Table of phosphorus-doped crystals that contain oxygen with change in volume per atom, gap between filled and empty levels and distance to the site's neighbours

The table lists 10 phosphorus-doped crystals that contain oxygen. For each crystal it gives the change in volume per atom, gap between filled and empty levels and distance to the site's neighbours. All values were calculated with PBEsol in VASP.

| crystal | crystal structure | defect | change in volume (%) | gap between filled and empty levels (eV) | mean distance to neighbours (Å) |
|---|---|---|---|---|---|
| NiO | R-3m | P-doped, cell of 28 atoms | 2.98 | 0.00 | 2.13 |
| Rb3NbO8 | I-42m | P-doped, cell of 24 atoms | 5.91 | 0.87 | 1.66 |
| HfSO | P2_13 | P-doped, cell of 24 atoms | 0.27 | 0.00 | 2.91 |
| In2SiGeO7 | Cm | P-doped, cell of 33 atoms | 4.03 | 0.53 | 2.21 |
| Mg2TiO4 | Imma | P-doped, cell of 28 atoms | 4.98 | 0.00 | 2.42 |
| SiGeSn2O8 | Immm | P-doped, cell of 24 atoms | 9.97 | 0.00 | 2.32 |
| Al2GaInO6 | Cm | P-doped, cell of 30 atoms | 6.15 | 0.16 | 2.32 |
| SiCO4 | I4_1md | P-doped, cell of 24 atoms | 3.03 | 0.10 | 1.61 |
| BAsO4 | I-4 | P-doped, cell of 30 atoms | -1.55 | 4.57 | 1.54 |
| In2CdO4 | spinel | P-doped, cell of 28 atoms | 3.60 | 0.00 | 2.51 |

Crystals with a larger gap between filled and empty levels mostly have a smaller distance to the site's neighbours. This is a tendency, not a strict rule. Compare P-doped Al2GaInO6 with P-doped NiO. The gap between filled and empty levels is larger for P-doped Al2GaInO6, at 0.16 eV against 0.00 eV. The distance to the site's neighbours of P-doped Al2GaInO6, 2.32 Å, is nevertheless larger than that of P-doped NiO, 2.13 Å.